### Calculated volume per atom, net spin moment per atom and density of crystals that contain molybdenum

Each row gives the calculated volume per atom, net spin moment per atom and density for one of 15 crystals that contain molybdenum. The calculations used PBE, run in VASP 6.6.1.

```
crystal             volume per atom (Å³)  net moment per atom (μB)  density (g/cm³)
Rb4MoSe2S2 (Cmm2)                 36.455                       0.2            3.340
Cs2MoBr3Cl3 (R3m)                 35.449                       0.2            3.684
CrMoTe6 (Fm-3m)                   37.334                       0.3            5.079
KLaMoO4 (I4mm)                    14.348                       0.2            5.588
CaLa2MoO6 (R-3)                   14.418                       0.2            5.872
Ti3Mo (Fm-3m)                     16.541                       0.5            6.012
Ba2MnMoO6 (I4/mmm)                13.809                       0.5            6.271
WMoO5 (Pmma)                      12.295                       0.2            6.941
TiMoN2 (P-3m1)                     9.903                       0.1            7.204
IrRu2MoO8 (Pmmm)                  10.945                       0.1            7.817
MnMoN (I4_1md)                    11.056                       0.7            8.256
CrMo3N4 (P2/m)                     9.637                       0.0            8.526
FeMo (R-3m)                       13.647                       0.7            9.235
CoMoGe (P-62m)                    13.630                       0.4            9.239
CoCu2Mo (Amm2)                    12.619                       0.1            9.277
```

The volume per atom ranges from 9.637 Å³ for CrMo3N4 to 37.334 Å³ for CrMoTe6. The density and the volume per atom broadly move in opposite directions across the table. An exception is CoMoGe. With a higher density than TiMoN2 (9.239 g/cm³ and 7.204 g/cm³), it has the larger volume per atom (13.630 Å³ and 9.903 Å³). Density is the mean atomic mass over the volume per atom. For CoMoGe the volume per atom is larger, but the mean atomic mass, 75.84 u, exceeds that of TiMoN2, 42.96 u, by enough to make CoMoGe the denser crystal. Dividing the table by whether the crystals contain nitrogen gives 3 crystals with a mean volume per atom of 10.199 Å³ and a remainder with a mean of 19.291 Å³. With PBE, volumes are usually a little too large, which makes densities a little too low.